Table of maximum atomic spin moment and defect formation energy for cobalt vacancies

This table covers 10 cobalt vacancies. Its columns hold the maximum atomic spin moment and defect formation energy, which we obtain from PBE calculations in VASP.

```
crystal,crystal structure,defect,max. spin moment of an atom (μB),defect formation energy (eV)
Mn2CoCuSb2,R3m,"Co vacancy, cell of 23 atoms",3.922,0.90
Fe2Co3Pt3,P-4m2,"Co vacancy (next to 4 Co, 4 Fe and 4 Pt), cell of 31 atoms",3.006,1.63
Fe6Co5Ni,Pmmm,"Co vacancy (site 1 of 3), cell of 23 atoms",2.812,1.50
MnCo2Ni,Pmm2,"Co vacancy (next to 6 Co, 4 Mn and 2 Ni), cell of 31 atoms",2.650,1.71
FeCo,R-3m,"Co vacancy, cell of 31 atoms",2.583,1.90
Sr2Co2O5,P4/mmm,"Co vacancy (14-fold site), cell of 35 atoms",2.429,2.32
CoNiCu,P3m1,"Co vacancy, cell of 26 atoms",1.708,1.43
ScCo2,cubic Laves,"Co vacancy, cell of 23 atoms",1.122,1.96
LuYCo4,F-43m,"Co vacancy, cell of 23 atoms",1.112,1.85
AlCo,P4/mmm,"Co vacancy, −0.5% biaxial strain in the (001) plane, cell of 31 atoms",0.098,0.03
```

The maximum atomic spin moment does not follow the defect formation energy in any clear way across these crystals. The defect formation energy is highest for the Co vacancy in Sr2Co2O5 and lowest for the Co vacancy in AlCo: 2.32 eV against 0.03 eV.